**Table: formation energy and effective hole mass of crystals that contain carbon**

Listed below are the formation energy and effective hole mass of 6 crystals that contain carbon, as calculated with PBE in CP2K 2026.2. No calculation is involved in the mean atomic mass. It is fixed by the formula.

| crystal | formation energy (eV/atom) | mean atomic mass (u) | hole mass (mₑ) |
|---|---|---|---|
| SiGe3Pb4C8 (I-4m2) | 0.98 | 73.2 | 0.2 |
| Ge2PbC3 (P3m1) | 0.91 | 64.7 | 0.3 |
| SiSn2CO8 (C2) | -1.46 | 33.8 | 5.7 |
| Si7SnC8 (F-43m) | -0.03 | 25.7 | 0.7 |
| Si6GeC7 (I-4m2) | -0.17 | 23.2 | 0.5 |
| TiC2O6 (C2) | -1.54 | 18.7 | 2.6 |

Of all crystals here, TiC2O6 comes out with the lowest formation energy, -1.54 eV/atom. At the other end is SiGe3Pb4C8, with 0.98 eV/atom. In most cases, the crystal with the higher formation energy has the smaller effective hole mass. SiSn2CO8 and TiC2O6 go against this tendency. With a formation energy of -1.46 eV/atom, SiSn2CO8 is above TiC2O6 (-1.54 eV/atom), while the effective hole mass of SiSn2CO8, 5.7 mₑ, is larger than that of TiC2O6, 2.6 mₑ. Among the entries, 3 crystals contain germanium. Their formation energy averages 0.57 eV/atom, and that of the other crystals -1.01 eV/atom.